# Computed minimum optical phonon frequency and volume per atom for crystals that contain indium

This table gives calculated values, not measured ones: the minimum optical phonon frequency and volume per atom of 7 crystals that contain indium, obtained with PET-OMat-S in UPET 0.3.1.

| crystal | structure | min. optical phonon at Γ (cm⁻¹) | volume per atom (Å³) |
|---|---|---|---|
| GaIn3Sb2AsP | Pmm2 | 43.0 | 30.56 |
| Al6In | C2/m | 43.3 | 18.24 |
| In4Cu5Sn | Cm | 32.3 | 18.51 |
| ZnIn2O4 | spinel | 75.7 | 13.25 |
| Mn2InB2 | Cmmm | 94.2 | 10.57 |
| In3BBiAs3 | Amm2 | 17.9 | 24.81 |
| Ga2In2AsP3 | Cm | 46.7 | 24.25 |

Where the minimum optical phonon frequency is higher, the volume per atom is mostly smaller. Counter to this tendency, the volume per atom of GaIn3Sb2AsP (30.56 Å³) is larger than that of In4Cu5Sn (18.51 Å³), even though the minimum optical phonon frequency of GaIn3Sb2AsP is higher (43.0 cm⁻¹ vs 32.3 cm⁻¹).

For the 3 crystals that contain arsenic, the mean volume per atom comes to 26.54 Å³. The remaining crystals average 15.14 Å³. For GaIn3Sb2AsP and Al6In, the volume per atom differs clearly (30.56 Å³ and 18.24 Å³), although the minimum optical phonon frequency is nearly the same (43.0 cm⁻¹ and 43.3 cm⁻¹). The volume per atom ranges from 10.57 Å³ for Mn2InB2 to 30.56 Å³ for GaIn3Sb2AsP. These results do not establish that every crystal listed can be synthesised. Some are known only as calculated structures.